**Calculated mean nearest-neighbour distance and band gap for crystals that contain aluminium**

The table below lists the mean nearest-neighbour distance and band gap of 9 crystals that contain aluminium, all calculated with PBEsol in GPAW 26.7.0.

```
crystal       structure  mean nearest-neighbour distance (Å)  band gap (eV)
Nb4Al6Ag3Si3       Pmm2                               2.6326           0.00
Li2AlPd           F-43m                               2.6234           0.00
V6AlGe             Pm-3                               2.4291           0.00
Ti2Al12WMo       I4/mmm                               2.6822           0.00
AlSbP2               Cm                               2.4140           0.34
Al2B3As5             Cm                               2.1525           0.44
Al4GeSb2Se        I-42m                               2.5267           0.68
Al4CN2O           I-42m                               1.9152           1.86
Al5BN6             P31m                               1.7641           4.40
```

As a rule, though not a strict one, the crystals with a larger mean nearest-neighbour distance are those with a smaller band gap. Al4GeSb2Se does not fit this tendency: its mean nearest-neighbour distance is larger than that of AlSbP2 (2.5267 Å against 2.4140 Å), yet its band gap is larger (0.68 eV against 0.34 eV).